Calculated transverse speed of sound, shear modulus and longitudinal speed of sound for crystals of four elements

The table lists the transverse speed of sound, shear modulus and longitudinal speed of sound of 16 crystals of four elements, calculated with PET-OMat-S in UPET. Such calculations leave open whether all of these crystals can be made. A few exist only on paper.

| crystal | transverse speed of sound (km/s) | shear modulus (GPa) | longitudinal speed of sound (km/s) |
|---|---|---|---|
| Cd4HgTe4Se (R3m) | 1.532 | 14 | 3.0 |
| GaCu2BiSe4 (I-4) | 1.277 | 10 | 3.4 |
| Zr3HfPt4Ge4 (P-43m) | 2.308 | 57 | 4.5 |
| Fe2Co3NiO8 (R-3m) | 3.813 | 82 | 7.0 |
| InNiCuSn (Pmm2) | 1.611 | 22 | 3.6 |
| NiCuSnBi (Pmm2) | 1.877 | 34 | 3.6 |
| Y2MgNiAg (Cmmm) | 1.974 | 21 | 4.0 |
| MgCdHgSe3 (P3m1) | 1.652 | 15 | 3.4 |
| Na6ZnSe2S2 (Cmc2_1) | 2.098 | 12 | 4.0 |
| TiTaSi3Ge (C222) | 3.879 | 108 | 6.4 |
| TiTaV2C4 (C2/m) | 4.712 | 177 | 8.0 |
| CrMoSe2C2 (P2/m) | 3.350 | 69 | 6.0 |
| Zr2NbVO8 (Cmm2) | 3.879 | 76 | 7.6 |
| AlIn4Sb4As (Imm2) | 2.008 | 21 | 3.6 |
| NbW2MoSi8 (Cmmm) | 4.394 | 150 | 7.2 |
| Mg2SiGeN4 (Pc) | 5.011 | 95 | 8.7 |

Where the transverse speed of sound is higher, the shear modulus is usually higher too. Na6ZnSe2S2 and InNiCuSn run against this tendency: Na6ZnSe2S2 has the higher transverse speed of sound (2.098 km/s against 1.611 km/s), yet its shear modulus is lower, 12 GPa against 22 GPa. The 3 crystals that contain silicon have a mean shear modulus of 118 GPa, the others one of 47 GPa.